Table of lattice parameter a and band gap for crystals with the zinc-blende structure

Listed here are 7 crystals with the zinc-blende structure with their lattice parameter a and band gap, all calculated with PBEsol using VASP.

```json
[
  {"crystal": "NiSb", "a (Å)": 5.63, "band gap (eV)": 0.00},
  {"crystal": "CdS", "a (Å)": 5.84, "band gap (eV)": 1.00},
  {"crystal": "WTe", "a (Å)": 6.03, "band gap (eV)": 0.00},
  {"crystal": "CdSe", "a (Å)": 6.09, "band gap (eV)": 0.48},
  {"crystal": "AgI", "a (Å)": 6.45, "band gap (eV)": 1.20},
  {"crystal": "CdTe", "a (Å)": 6.50, "band gap (eV)": 0.65},
  {"crystal": "CaSe", "a (Å)": 6.51, "band gap (eV)": 3.14}
]
```

Of the crystals listed, CaSe has the largest lattice parameter a (6.51 Å) and NiSb the smallest lattice parameter a (5.63 Å). Crystals with a larger band gap tend to have a larger lattice parameter a as well. Compare CdS with CdSe: the band gap is 1.00 eV for CdS and 0.48 eV for CdSe, so larger for CdS, whereas the lattice parameter a of CdS, 5.84 Å, is smaller than that of CdSe, 6.09 Å.